## Calculated values: effective electron mass and minimum direct gap of crystals that contain nitrogen

Calculation setup: revTPSS, code VASP. The table gives effective electron mass and minimum direct gap for 6 crystals that contain nitrogen. Before these calculations, all crystal structures were relaxed with PBEsol. Note on the mass column: it is determined by the formula and involves no calculation.

```
crystal    structure  mean atomic mass (u)  electron mass (mₑ)  minimum direct gap (eV)
YGa3N4          Amm2                 44.26                0.13                     1.33
P3N5            Imm2                 20.37                0.80                     3.41
AlBN2          P-4m2                 16.45                0.41                     3.02
Li3AgH8N4        I-4                 12.05                0.50                     2.24
Ga3AlN4         Amm2                 36.52                0.18                     2.10
ScAlN2         P-4m2                 24.99                0.60                     2.89
```

- The largest minimum direct gap in the table belongs to P3N5 (3.41 eV), the smallest to YGa3N4 (1.33 eV).
- Crystals with a larger effective electron mass tend to have a larger minimum direct gap as well, though not without exceptions.
- Li3AgH8N4 and AlBN2 do not fit the tendency. The effective electron mass of Li3AgH8N4 is larger (0.50 mₑ against 0.41 mₑ), while its minimum direct gap is smaller (2.24 eV against 3.02 eV).